For 9 crystals of space group Pmc2_1 I computed band gaps at the r2SCAN+rVV10 level in VASP. The table gives the values. Before these calculations, I had relaxed the crystal structures with PBE+D3(BJ). I derived the mean atomic mass from each formula. It is not a calculated result.

| crystal | band gap (eV) | mean atomic mass (u) |
|---|---|---|
| BiSbTe3 | 0.524 | 142.7 |
| Mo2SeS3 | 0.810 | 61.2 |
| W2TeS3 | 0.851 | 98.6 |
| Sn2SeS3 | 0.967 | 68.8 |
| Sb2SeSI2 | 1.564 | 101.4 |
| BiSbSe2I2 | 1.654 | 123.7 |
| TeO2 | 3.479 | 53.2 |
| SeO2 | 3.854 | 37.0 |
| SO2 | 4.511 | 21.4 |

Crystals with a higher mean atomic mass mostly have a smaller band gap. BiSbSe2I2 and Mo2SeS3 are an exception. BiSbSe2I2 has the higher mean atomic mass (123.7 u against 61.2 u). Yet its band gap is larger, at 1.654 eV against 0.810 eV. Among the entries, 3 crystals contain oxygen. Their mean band gap comes to 3.948 eV, while the remaining crystals give 1.062 eV.